# Calculated formation energy and minimum direct gap for crystals of three elements

The table below lists the formation energy and minimum direct gap of 12 crystals of three elements, all calculated with r2SCAN in VASP.

| crystal | formation energy (eV/atom) | minimum direct gap (eV) |
|---|---|---|
| Al5GaN6 (P-6m2) | −1.374 | 3.216 |
| SnSiO4 (P6_3mc) | −2.176 | 3.753 |
| TiSi2O6 (C222) | −3.097 | 4.679 |
| HfPbO3 (R3m) | −2.859 | 3.489 |
| BaSrGe (half-Heusler) | −0.609 | 0.357 |
| TiSn3Se8 (R-3m) | −0.594 | 0.273 |
| Ta2MoO8 (Cmm2) | −2.726 | 1.888 |
| Mg4Cd3O7 (Imm2) | −2.150 | 1.696 |
| WMoO6 (Cmmm) | −2.142 | 0.535 |
| GaAl3N4 (P-4m2) | −1.418 | 3.937 |
| RbSe3Br (R3m) | −0.485 | 1.314 |
| Li5AgTe3 (P-62m) | −0.796 | 1.014 |

Here the two properties run against each other: where the minimum direct gap is larger, the formation energy is usually lower. Compare GaAl3N4 and Ta2MoO8. GaAl3N4 has the larger minimum direct gap, 3.937 eV against 1.888 eV. But its formation energy, −1.418 eV/atom, is higher than the −2.726 eV/atom of Ta2MoO8. A further exception is found with Al5GaN6 and Mg4Cd3O7. Of the two, Al5GaN6 has the larger minimum direct gap, 3.216 eV compared with 1.696 eV for Mg4Cd3O7, but its formation energy is higher, at −1.374 eV/atom against −2.150 eV/atom. If we pick out the 6 crystals that contain oxygen, their mean formation energy is −2.525 eV/atom, compared with −0.879 eV/atom for the remaining ones. Reading down the formation energy column, RbSe3Br has the highest value at −0.485 eV/atom, and TiSi2O6 has the lowest at −3.097 eV/atom.